**Computed band gaps of crystals of three elements**

For 11 crystals of three elements, the band gaps were calculated with PBE+D3 in Quantum ESPRESSO 7.5. The results are given below. All structures had previously been relaxed with LDA. The mean atomic mass is not a calculated result but follows directly from the formula.

```
crystal,structure,mean atomic mass (u),band gap (eV)
AlB5N6,Cm,13.76,4.61
Si2CO6,C2,18.24,6.50
MgGeO3,R-3,28.99,4.32
Mg3Zn5O8,Pm,32.99,1.66
SiGe5N8,Pm,35.95,2.66
SrSnS2,P2_1/c,67.61,1.11
Zn2AsBr,R3m,71.40,0.00
BaSnS2,P2_1/c,80.04,1.70
In3AsP2,P3m1,80.22,0.36
Al2InSb3,P3m1,89.01,0.83
InAuO,Cmme,109.26,0.00
```

Averaged over the 3 crystals that contain indium, the band gap is 0.40 eV. For the rest of the table the mean is 2.82 eV. There is an inverse tendency: where the band gap is larger, the mean atomic mass is usually lower. One exception is Al2InSb3 compared with Zn2AsBr. Its band gap of 0.83 eV exceeds the 0.00 eV of Zn2AsBr, while its mean atomic mass of 89.01 u is higher than the 71.40 u of Zn2AsBr.